Each row is one of 11 crystals that contain hydrogen. The columns give volume per atom and minimum direct gap. Every value was calculated with r2SCAN+D3(BJ), using the unnamed code.

| crystal | structure | volume per atom (Å³) | minimum direct gap (eV) |
|---|---|---|---|
| H3Se2C4NO | P-1 | 13.1 | 0.876 |
| H3C4S2NO | P-1 | 12.2 | 1.354 |
| H2C3S2 | P2_1/c | 13.5 | 1.410 |
| H2C5S2BrN2 | P2_1/c | 15.0 | 1.415 |
| H3C4S | P2_1/c | 11.4 | 2.800 |
| H8C9S | P2_1/c | 9.8 | 2.890 |
| H8C9O | P2_1/c | 8.7 | 2.955 |
| H4C5 | P2_1/c | 9.2 | 3.335 |
| H5C4SNO4 | P-1 | 9.8 | 4.010 |
| HC | Pbca | 9.3 | 4.774 |
| SiH9C3Cl | P2_1/m | 10.8 | 6.474 |

The trend is negative. A larger minimum direct gap usually comes with a smaller volume per atom. Not every pair fits. For SiH9C3Cl, the minimum direct gap is 6.474 eV, larger than the 2.955 eV of H8C9O. Its volume per atom of 10.8 Å³ is larger than the 8.7 Å³ of H8C9O. Of the crystals listed, 4 contain nitrogen. On average, their volume per atom is 12.5 Å³. For the others it is 10.4 Å³.